Crystals that contain sulfur and their calculated formation energy, transverse speed of sound, elastic constant C33 and elastic constant C44

For 12 crystals that contain sulfur, the formation energy, transverse speed of sound, elastic constant C33 and elastic constant C44 listed here were obtained from calculations with PET-OMAD-S, carried out in UPET.

<table>
<tr><th>crystal</th><th>formation energy (eV/atom)</th><th>transverse speed of sound (km/s)</th><th>C33 (GPa)</th><th>C44 (GPa)</th></tr>
<tr><td>AuSbS2 (R-3m)</td><td>-0.055</td><td>1.13</td><td>106.1</td><td>9.2</td></tr>
<tr><td>Ag3PS4 (I-42m)</td><td>-0.189</td><td>1.77</td><td>77.3</td><td>18.7</td></tr>
<tr><td>Zn5CdTe3S3 (P3m1)</td><td>-0.509</td><td>2.11</td><td>113.5</td><td>18.8</td></tr>
<tr><td>Pb8TeSeS6 (R-3m)</td><td>-0.518</td><td>1.79</td><td>67.6</td><td>44.5</td></tr>
<tr><td>GaInS3 (P6_3/mmc)</td><td>-0.518</td><td>2.37</td><td>130.4</td><td>38.0</td></tr>
<tr><td>Cd2SeS (R3m)</td><td>-0.592</td><td>1.70</td><td>86.4</td><td>12.8</td></tr>
<tr><td>Be3Cd3Se5S (P3m1)</td><td>-0.607</td><td>2.17</td><td>144.5</td><td>18.9</td></tr>
<tr><td>Zn3CdSe3S (R3m)</td><td>-0.662</td><td>2.17</td><td>106.8</td><td>21.5</td></tr>
<tr><td>Zn3Be3Se5S (P3m1)</td><td>-0.732</td><td>2.83</td><td>153.4</td><td>32.2</td></tr>
<tr><td>Zn3BeSeS3 (P3m1)</td><td>-0.825</td><td>2.94</td><td>153.8</td><td>30.9</td></tr>
<tr><td>Zn3BeS4 (P3m1)</td><td>-0.863</td><td>3.10</td><td>161.3</td><td>32.1</td></tr>
<tr><td>Mg2ZrTiS6 (R3)</td><td>-1.425</td><td>3.09</td><td>113.4</td><td>31.6</td></tr>
</table>

In general, a higher formation energy is accompanied by a lower transverse speed of sound, though the relation is not strict. Compare Zn5CdTe3S3 and Cd2SeS: the formation energy is higher for Zn5CdTe3S3 (-0.509 eV/atom against -0.592 eV/atom), whereas the transverse speed of sound of Zn5CdTe3S3 is higher (2.11 km/s against 1.70 km/s). This does not follow the tendency. The values of formation energy lie between -1.425 eV/atom, found for Mg2ZrTiS6, and -0.055 eV/atom, found for AuSbS2.